**Crystals of space group P3m1 compared by densities**

This table holds densities for 8 crystals of space group P3m1. The values come from r2SCAN+rVV10 calculations run in VASP. The mean atomic mass needs no calculation, since the formula already fixes it.

| crystal | mean atomic mass (u) | density (g/cm³) |
|---|---|---|
| Al3B3P2N4 | 19.3 | 3.03 |
| Ga3B3P2N4 | 30.0 | 4.50 |
| In2B4PN5 | 31.2 | 4.60 |
| In3B3P2N4 | 41.2 | 5.35 |
| Ta2V3CN4 | 58.3 | 10.06 |
| Sn2SeS3 | 68.8 | 4.78 |
| TaVMo | 109.3 | 11.62 |
| TiSnTe4 | 112.8 | 6.12 |

Of all entries, TaVMo has the highest density (11.62 g/cm³) and Al3B3P2N4 the lowest density (3.03 g/cm³). In most pairs, the crystal with the higher density also has the higher mean atomic mass. Compare In3B3P2N4 with Sn2SeS3. With 5.35 g/cm³, In3B3P2N4 has a higher density than Sn2SeS3 (4.78 g/cm³), and still its mean atomic mass of 41.2 u is lower than that of Sn2SeS3, which is 68.8 u. Although the atoms of Sn2SeS3 are heavier, it is the less dense of the two, because its volume per atom is 23.9 Å³ compared with 12.8 Å³ for In3B3P2N4. The density grows steadily along Al3B3P2N4 3.03 g/cm³, Ga3B3P2N4 4.50 g/cm³, In3B3P2N4 5.35 g/cm³, where a single element is replaced by the next one down its group. Averaged over the 4 crystals that contain boron, the density is 4.37 g/cm³, against 8.14 g/cm³ for the rest. These results do not show that each crystal can be made. Some of them exist only on paper.